The table below lists the formation energy, elastic constant C11 and elastic constant C33 of 9 crystals that contain zirconium, calculated with SevenNet-0 in SevenNet 0.13.0.

```
crystal	formation energy (eV/atom)	C11 (GPa)	C33 (GPa)
Zr2GeO6 (P-3m1)	-2.54	300	280.1
La2ZrPbO6 (R-3)	-2.90	183	118.3
ZrVCN (P3m1)	-0.66	397	599.3
ZrSi4Ge5 (I-4m2)	0.09	104	120.5
Sr2ZrTiS6 (P-3m1)	-1.60	68	80.6
Zr2NO (R-3m)	-1.98	278	228.5
Zr3GeO8 (R-3m)	-2.73	312	279.7
Zr4AlInC2 (P-6m2)	-0.71	172	184.1
ZrHfMoN3 (P3m1)	-1.22	275	233.7
```

No clear relation between the elastic constant C11 and the formation energy was found in this table. The highest formation energy in the table belonged to ZrSi4Ge5, at 0.09 eV/atom, and the lowest to La2ZrPbO6, at -2.90 eV/atom. The 4 crystals that contain oxygen had a mean formation energy of -2.54 eV/atom, the others one of -0.82 eV/atom.